**Values of band gap and maximum zone-centre phonon frequency without LO shift for crystals of four elements**

This table lists the band gap and maximum zone-centre phonon frequency without LO shift of 8 crystals of four elements, calculated with PBE in the unnamed plane-wave code. The mean atomic mass isn't a calculated result. It follows directly from the formula.

| crystal | structure | band gap (eV) | max. phonon at Γ, no LO shift (cm⁻¹) | mean atomic mass (u) |
|---|---|---|---|---|
| GeBiSbTe4 | I-4m2 | 0.00 | 100.4 | 131 |
| HgSnPb4Te6 | P-3m1 | 0.16 | 121.5 | 159 |
| NaSc2HgTe4 | P4/mmm | 0.00 | 208.9 | 103 |
| HfTiSi2Ge2 | F222 | 0.00 | 359.9 | 71 |
| Al5NiPt2Ru2 | P4mm | 0.00 | 373.0 | 79 |
| CsLaZr2O6 | Amm2 | 3.11 | 688.8 | 55 |
| Sr2ZrPbO6 | P4/mmm | 0.63 | 717.1 | 57 |
| CsScMo2O8 | P-3m1 | 3.62 | 950.8 | 41 |

CsScMo2O8 comes out on top for maximum zone-centre phonon frequency without LO shift with 950.8 cm⁻¹, while GeBiSbTe4 sits at the bottom with 100.4 cm⁻¹. The maximum zone-centre phonon frequency without LO shift and the mean atomic mass mostly move in opposite directions, so a higher maximum zone-centre phonon frequency without LO shift usually means a lower mean atomic mass.

HgSnPb4Te6 doesn't follow this tendency: its maximum zone-centre phonon frequency without LO shift is higher than that of GeBiSbTe4 (121.5 cm⁻¹ against 100.4 cm⁻¹), yet its mean atomic mass is higher (159 u against 131 u). On average, the maximum zone-centre phonon frequency without LO shift is 785.6 cm⁻¹ for the 3 crystals that contain oxygen and 232.7 cm⁻¹ for the rest.

As usual with PBE, the calculated band gaps are likely smaller than measured ones. Keep in mind that these results say nothing about whether each crystal can be made. Some are known only from calculations.